# Comparing electron affinity, ionisation energy and band gap in films with (110) faces

What the table holds is the electron affinity, ionisation energy and band gap of 11 films with (110) faces, and every value comes from a PBEsol calculation run in GPAW 26.7.0. Before any of these calculations, the crystal structures had been relaxed with PBE, which is another method.

| crystal | crystal structure | film | electron affinity (eV) | ionisation energy (eV) | band gap (eV) |
|---|---|---|---|---|---|
| CuInS2(110) | I-42d | 9.9 Å | 4.4 | 4.99 | 0.6 |
| Si(110) | diamond | 17.4 Å, H-capped | 3.9 | 4.60 | 0.7 |
| BP(110) | zinc blende | 16.1 Å | 5.2 | 5.50 | 0.3 |
| InCuSe2(110) | I-42d | 4.2 Å | 4.1 | 5.35 | 1.2 |
| SiSn(110) | zinc blende | 6.4 Å, H-capped | 3.4 | 4.72 | 1.3 |
| GaAs(110) | zinc blende | 8.1 Å | 3.9 | 4.94 | 1.1 |
| Ba2S3(110) | I4_1md | 6.5 Å | 2.4 | 4.02 | 1.7 |
| Cs2PbCl6(110) | Fm-3m | 7.7 Å | 5.7 | 7.29 | 1.6 |
| SiC(110) | zinc blende | 10.9 Å, H-capped | 3.4 | 5.06 | 1.7 |
| MgO(110) | rock salt | 4.5 Å | 3.3 | 4.56 | 1.2 |
| BN(110) | zinc blende | 7.7 Å | 4.3 | 6.62 | 2.4 |

There's a trend here: go to a larger electron affinity and the ionisation energy tends to be higher too. One exception is CuInS2(110) against InCuSe2(110): CuInS2(110) has the larger electron affinity (4.4 eV against 4.1 eV), yet its ionisation energy is lower, 4.99 eV against 5.35 eV. If we look down the ionisation energy column, Cs2PbCl6(110) has the highest ionisation energy, 7.29 eV, while Ba2S3(110) has the lowest ionisation energy, 4.02 eV.